Films that contain tin compared by density of states near the Fermi level and work function

The table lists the density of states near the Fermi level and work function of 12 films that contain tin, all calculated with PBEsol in SIESTA. All structures here are relaxed beforehand with r2SCAN.

```
crystal           crystal structure    film  DOS within 0.2 eV of the Fermi level (states/eV per atom)  work function (eV)
Ni3Sn(111)               Cu3Au type   4.2 Å                                                      1.651               4.568
Ti3Sn(10-10)               P6_3/mmc  10.1 Å                                                      1.477               4.004
Nb8Sn(110)                   I4/mmm  13.9 Å                                                      1.218               4.121
La2Ni2Sn(100)                P4/mbm   3.7 Å                                                      1.067               1.786
ZrHfSn(10-10)                 P-62m  20.0 Å                                                      0.772               3.448
Ni3Sn3Bi(010)                    Cm  10.2 Å                                                      0.598               4.297
NiPdSn4(101)                 P4/mmm  11.0 Å                                                      0.506               4.155
CuAuPdSn2(11-20)               P3m1   8.9 Å                                                      0.459               4.431
AgSnBi(11-20)                  R-3m   9.0 Å                                                      0.453               4.277
Cu2PdSn(010)                 P2_1/m   8.8 Å                                                      0.356               4.641
CuAgSn(001)                  I4/mmm  12.6 Å                                                      0.321               4.293
SrSnP(110)                   P4/nmm   9.2 Å                                                      0.238               3.328
```

The density of states near the Fermi level does not follow the work function in any clear way across these crystals.